**Crystals of space group P3m1 that contain selenium: lattice parameter a and bulk modulus**

We have now calculated the lattice parameter a and bulk modulus for 10 crystals of space group P3m1 that contain selenium, using PBE in the unnamed code, and the results are collected in the table.

```
crystal	a (Å)	bulk modulus (GPa)
Zn3HgSe2S2	4.02	56.24
Cd2Hg2SeS3	4.26	48.52
CdHgSeS	4.31	47.05
ZnCd3Hg2Se5S	4.30	45.64
Cd3Hg3Se5S	4.37	44.48
Hg6TeSe4S	4.44	41.22
Cd2TeSe	4.53	38.89
CdHgTeSe	4.54	38.23
Cd3Te2Se	4.58	37.59
Hg3Te2Se	4.62	36.27
```

Where the lattice parameter a is larger, the bulk modulus is usually lower. Compare CdHgSeS with ZnCd3Hg2Se5S. The lattice parameter a is larger for CdHgSeS (4.31 Å against 4.30 Å), but the bulk modulus of CdHgSeS is higher (47.05 GPa against 45.64 GPa). The bulk modulus ranges from 36.27 GPa for Hg3Te2Se up to 56.24 GPa for Zn3HgSe2S2.